The table below lists the gap between filled and empty levels, maximum shift of a host atom and defect formation energy of 8 point defects in crystals that contain selenium, all calculated with r2SCAN+rVV10 in the unnamed code.

<table>
<tr><th>crystal</th><th>crystal structure</th><th>defect</th><th>gap between filled and empty levels (eV)</th><th>max. shift of a host atom (Å)</th><th>defect formation energy (eV)</th></tr>
<tr><td>Zn3Hg2Se5</td><td>R3m</td><td>Se-on-Hg antisite (site 2 of 2), cell of 30 atoms</td><td>0.887</td><td>1.3</td><td>1.427</td></tr>
<tr><td>MgSn2Pb2Se5</td><td>Imm2</td><td>Sn vacancy (site 2 of 2), cell of 29 atoms</td><td>0.018</td><td>0.2</td><td>0.861</td></tr>
<tr><td>Ge4SnTe4Se</td><td>R3m</td><td>Ge vacancy (site 4 of 4), cell of 29 atoms</td><td>0.000</td><td>0.2</td><td>0.347</td></tr>
<tr><td>W4Te7Se</td><td>Cm</td><td>W vacancy (site 2 of 4), cell of 23 atoms</td><td>0.000</td><td>0.4</td><td>2.559</td></tr>
<tr><td>CdPbSeS</td><td>R3m</td><td>Se-on-Pb antisite, cell of 28 atoms</td><td>1.287</td><td>0.3</td><td>2.022</td></tr>
<tr><td>WMoTe2Se2</td><td>P3m1</td><td>Te-on-Se antisite (site 1 of 4), cell of 48 atoms</td><td>0.347</td><td>0.1</td><td>0.718</td></tr>
<tr><td>Pb4TeSe3</td><td>Pm-3m</td><td>Cu interstitial, cell of 33 atoms</td><td>0.000</td><td>0.4</td><td>1.160</td></tr>
<tr><td>BiSb3Te5Se</td><td>R3m</td><td>Sb vacancy (site 3 of 3), cell of 29 atoms</td><td>0.000</td><td>0.2</td><td>2.048</td></tr>
</table>

The 5 crystals that contain tellurium have a mean gap between filled and empty levels of 0.069 eV, while the others average 0.731 eV. The gap between filled and empty levels does not follow the maximum shift of a host atom in any recognisable pattern across this set.

The defect energies are for neutral defects, with the atoms exchanged with the pure elements.